Table of maximum gap near the Fermi level and distance to the site's neighbours for antimony-doped crystals

For 9 antimony-doped crystals, maximum gap near the Fermi level and distance to the site's neighbours were calculated with PBEsol in GPAW and are given in the table.

| crystal | crystal structure | defect | max. gap near the Fermi level (eV) | mean distance to neighbours (Å) |
|---|---|---|---|---|
| Si3Ge3N8 | P-6 | Sb-doped, cell of 28 atoms | 1.846 | 2.045 |
| Ge3N4 | I-43d | Sb-doped, cell of 28 atoms | 1.006 | 2.060 |
| P | – | Sb-doped, sheet, cell of 32 atoms | 1.668 | 2.538 |
| Si3Ge | R3m | Sb-doped, +1.5% biaxial strain in the (0001) plane, cell of 28 atoms | 0.464 | 2.579 |
| Si5Ge3 | Pmm2 | Sb-doped, +1.5% biaxial strain in the (001) plane, cell of 32 atoms | 0.246 | 2.584 |
| Si3Ge2 | Imm2 | Sb-doped, cell of 30 atoms | 0.345 | 2.595 |
| Si3Ge5 | P3m1 | Sb-doped, cell of 32 atoms | 0.225 | 2.617 |
| SiSn | zinc blende | Sb-doped, cell of 32 atoms | 0.226 | 2.631 |
| CdTe | Imm2 | Sb-doped, +1% biaxial strain in the (110) plane, cell of 32 atoms | 0.450 | 2.741 |

A tendency showed between distance to the site's neighbours and maximum gap near the Fermi level: as one rose, the other mostly fell. The comparison of Sb-doped CdTe with Sb-doped Si5Ge3 ran the other way. With 2.741 Å against 2.584 Å, Sb-doped CdTe had the larger distance to the site's neighbours, yet its maximum gap near the Fermi level of 0.450 eV was larger than the 0.246 eV of Sb-doped Si5Ge3.